This table covers 6 point defects in crystals that contain sulfur. For each, the gap between filled and empty levels, maximum atomic spin moment, maximum shift of a host atom and outward shift of the neighbours were computed with PBE+D3(BJ). VASP 6.6.1 was used.

```
crystal    crystal structure                                                defect  gap between filled and empty levels (eV)  max. spin moment of an atom (μB)  max. shift of a host atom (Å)  mean outward shift of neighbours (Å)
W4Se5S3                 P3m1      Se-on-W antisite (site 3 of 4), cell of 36 atoms                                     0.000                              0.03                          0.185                                 0.134
W3MoSe7S                P3m1      Se-on-W antisite (site 2 of 3), cell of 36 atoms                                     0.000                              0.02                          0.204                                 0.127
Sb2SeSI2              Pmn2_1      S-on-Sb antisite (3-fold site), cell of 24 atoms                                     0.089                              0.22                          0.254                                 0.004
NbGaSe2S2                 Pm                          Ga vacancy, cell of 23 atoms                                     0.046                              0.17                          0.587                                -0.204
NiPS3                   C2/m                           P vacancy, cell of 29 atoms                                     0.000                              0.94                          1.050                                -0.408
Al2SeS                   R3m  Al vacancy (next to 1 Al and 3 Se), cell of 27 atoms                                     0.000                              0.05                          1.117                                -0.694
```

Sorted by maximum shift of a host atom, the crystals fall in exactly the opposite order to that by outward shift of the neighbours. At the top of the range in outward shift of the neighbours stands the Se-on-W antisite in W4Se5S3, with 0.134 Å. At the bottom stands the Al vacancy in Al2SeS, with -0.694 Å.